# Minimum optical phonon frequency and elastic constant C12 of crystals of three elements

Below are 9 crystals of three elements with their minimum optical phonon frequency and elastic constant C12. All values were calculated with PBEsol using the unnamed plane-wave code.

```
crystal	structure	min. optical phonon at Γ (cm⁻¹)	C12 (GPa)
Hf2WC3	I4/mmm	129	231
Al4CuIr5	P4/mmm	64	171
TiWN	R3m	178	148
ScPd7As2	I4/mmm	74	134
Ti2NbPt	Heusler	168	126
NaCuSi	P6_3/mmc	65	105
CaHfN2	I4_1/amd	-181	90
V2AlC	R3m	187	79
Li4PH	I4_1/a	99	23
```

The elastic constant C12 of Hf2WC3 is the highest in the table, at 231 GPa, and that of Li4PH the lowest, at 23 GPa. Sorting by elastic constant C12 does not bring the minimum optical phonon frequency into any clear order. Where a phonon frequency in the table is negative, it should be read as imaginary, and the structure is then not stable in this arrangement.